Let's start with the table. It has 16 crystals that contain sodium, and the formation energy and band gap for each come from calculations with PBEsol in VASP.

| crystal | formation energy (eV/atom) | band gap (eV) |
|---|---|---|
| NaCuB2Te4 (I422) | 0.205 | 0.00 |
| Na4PdPt (R-3m) | 0.203 | 0.00 |
| NaMg4Sc (F-43m) | 0.129 | 0.00 |
| Na4CaCS (P-6m2) | 0.045 | 0.00 |
| NaScAl4 (Pm) | 0.011 | 0.00 |
| Na2PdH4 (I4/mmm) | −0.275 | 2.14 |
| Na3SbAs2Br2 (Fmm2) | −0.597 | 0.00 |
| NaLiO2 (P4/mmm) | −0.642 | 0.00 |
| NaHS (Pbcm) | −0.703 | 3.01 |
| Na5LiSe6 (P-62m) | −0.793 | 0.00 |
| Rb5NaSe3 (P-62m) | −0.906 | 1.08 |
| NaAgCl2 (Pmmn) | −1.123 | 2.06 |
| KNa3O2 (Pn-3m) | −1.129 | 1.51 |
| Na3ScIn2S6 (C2/m) | −1.179 | 1.78 |
| NaLi4ReO6 (C2) | −1.954 | 2.24 |
| NaLi3Ta4O12 (R32) | −2.753 | 3.10 |

If you sort by formation energy, the band gap mostly goes down, so a higher formation energy tends to come with a smaller band gap. Against the trend, Na2PdH4 has a higher formation energy than Na5LiSe6, −0.275 eV/atom against −0.793 eV/atom, and a band gap that is larger, 2.14 eV against 0.00 eV.